# Computed mean nearest-neighbour distance, formation energy and extinction coefficient at 193 nm for crystals of two elements

I calculated the mean nearest-neighbour distance, formation energy and extinction coefficient at 193 nm of 16 crystals of two elements with r2SCAN+rVV10 in VASP 6.6.1 and list the results in the table below. The mean atomic mass is taken from the formula of each crystal and does not come from the computations.

| crystal | structure | mean nearest-neighbour distance (Å) | formation energy (eV/atom) | extinction coefficient at 193 nm | mean atomic mass (u) |
|---|---|---|---|---|---|
| ZrS2 | CdI2 type | 2.566 | -1.864 | 2.1 | 51.78 |
| Sn2O3 | R-3 | 2.084 | -1.700 | 0.7 | 57.08 |
| Ge2O3 | R-3 | 1.904 | -1.651 | 0.9 | 38.65 |
| CO2 | Cmce | 1.167 | -1.354 | 0.0 | 14.67 |
| PbO | Pbcm | 2.233 | -1.302 | 1.5 | 111.60 |
| TiPt | CsCl type | 2.733 | -0.843 | 1.9 | 121.47 |
| CdS | rock salt | 2.720 | -0.771 | 1.9 | 72.23 |
| TiSe5 | Cmcm | 2.496 | -0.648 | 1.4 | 73.79 |
| WSe2 | P6_3/mmc | 2.529 | -0.607 | 2.4 | 113.93 |
| SnS | Cmcm | 2.575 | -0.541 | 2.1 | 75.38 |
| SnSe | Pnma | 2.755 | -0.480 | 2.3 | 98.84 |
| VPt | CsCl type | 2.691 | -0.376 | 2.3 | 123.01 |
| NbPt | CsCl type | 2.794 | -0.307 | 2.6 | 143.99 |
| TaPt | CsCl type | 2.792 | -0.304 | 2.8 | 188.01 |
| Se2C | Cmce | 1.697 | 0.673 | 0.5 | 56.65 |
| Se2C | CdI2 type | 2.252 | 1.439 | 2.6 | 56.65 |

Crystals with a larger mean nearest-neighbour distance tend to have a higher extinction coefficient at 193 nm as well. An exception is found for TiPt and Se2C (CdI2 type): the mean nearest-neighbour distance of TiPt is larger (2.733 Å against 2.252 Å), yet its extinction coefficient at 193 nm is lower (1.9 against 2.6).

The extinction coefficient at 193 nm increases monotonically in the series VPt 2.3, NbPt 2.6, TaPt 2.8. Averaged over the 4 crystals that contain oxygen, the extinction coefficient at 193 nm is 0.8. The remaining crystals average 2.1.